## Worked example: the density, band gap and mean nearest-neighbour distance of crystals of space group P3_121

The following table gives calculated values for the density, band gap and mean nearest-neighbour distance of 6 crystals of space group P3_121. The calculations were carried out in CP2K 2026.2 with PBE+D3(BJ).

| crystal | density (g/cm³) | band gap (eV) | mean nearest-neighbour distance (Å) |
|---|---|---|---|
| Te | 6.48 | 0.000 | 2.9512 |
| CdTe | 6.58 | 0.499 | 2.8201 |
| SeS3 | 3.09 | 0.923 | 2.1351 |
| S | 2.30 | 1.605 | 2.0921 |
| SnO2 | 5.08 | 1.669 | 1.9747 |
| GeO2 | 4.22 | 3.325 | 1.7608 |

In this table, ranking the crystals by band gap gives precisely the opposite sequence to ranking them by mean nearest-neighbour distance. Of the crystals in the table, Te has the largest mean nearest-neighbour distance, 2.9512 Å, and GeO2 has the smallest, 1.7608 Å.